Here we compare 11 magnesium-doped crystals by their distance to the site's neighbours and change in volume per atom. Every value comes from a MACE-MPA-0 calculation in MACE 0.3.16.

| crystal | crystal structure | defect | mean distance to neighbours (Å) | change in volume (%) |
|---|---|---|---|---|
| Ga2InN3 | P3m1 | Mg-doped, cell of 36 atoms | 2.12 | 0.508 |
| Nb6SnPb | Pm-3 | Mg-doped, cell of 32 atoms | 2.94 | 0.039 |
| Ti3WC4 | R-3m | Mg-doped, cell of 32 atoms | 2.21 | 0.527 |
| ScNi2 | cubic Laves | Mg-doped, cell of 24 atoms | 2.88 | -0.398 |
| AgSbTe2 | R-3m | Mg-doped, cell of 28 atoms | 2.98 | 1.088 |
| Li5PCl2 | P2/m | Mg-doped, cell of 32 atoms | 2.56 | 1.462 |
| Zn2SeS | P3m1 | Mg-doped, +3% biaxial strain in the (0001) plane, cell of 36 atoms | 2.54 | 0.171 |
| BeCdSn2As4 | I-42m | Mg-doped, cell of 40 atoms | 2.59 | 2.441 |
| CdSiP2 | I-42d | Mg-doped, cell of 32 atoms | 2.56 | -0.500 |
| NaLi2F3 | P2_1/m | Mg-doped, cell of 24 atoms | 2.06 | -2.970 |
| TiC | rock salt | Mg-doped, cell of 54 atoms | 2.22 | 0.349 |

In these crystals, the distance to the site's neighbours does not follow the change in volume per atom in any clear way.